# Maximum atomic spin moment and maximum gap near the Fermi level in point defects in crystals that contain tellurium

For 8 point defects in crystals that contain tellurium, the maximum atomic spin moment and maximum gap near the Fermi level given below were calculated with PBEsol, using VASP.

```
crystal	crystal structure	defect	max. spin moment of an atom (μB)	max. gap near the Fermi level (eV)
MgMn3Te4	P-4m2	Mn-on-Mg antisite, cell of 32 atoms	4.131	1.10
SrLi3GaTe4	P-43m	Hg-doped, cell of 36 atoms	0.056	0.91
WMoTe2S2	–	16.7% V, sheet	0.371	0.90
MnCd4Te5	I-4	Te vacancy (next to 4 Cd), cell of 29 atoms	4.183	0.78
WTeSe	–	W-on-Te antisite, sheet, cell of 36 atoms	0.858	0.77
BiSbTe3	–	Ti-doped, sheet, cell of 20 atoms	0.710	0.61
Cd2TeSe	R3m	Bi-doped, cell of 28 atoms	0.198	0.46
Na2Cu2TeO6	C2/m	Ta-doped, cell of 44 atoms	0.527	0.26
```

The maximum gap near the Fermi level is largest for the Mn-on-Mg antisite in MgMn3Te4, at 1.10 eV, and smallest for Ta-doped Na2Cu2TeO6, at 0.26 eV. In this table the maximum atomic spin moment and the maximum gap near the Fermi level show no clear relation.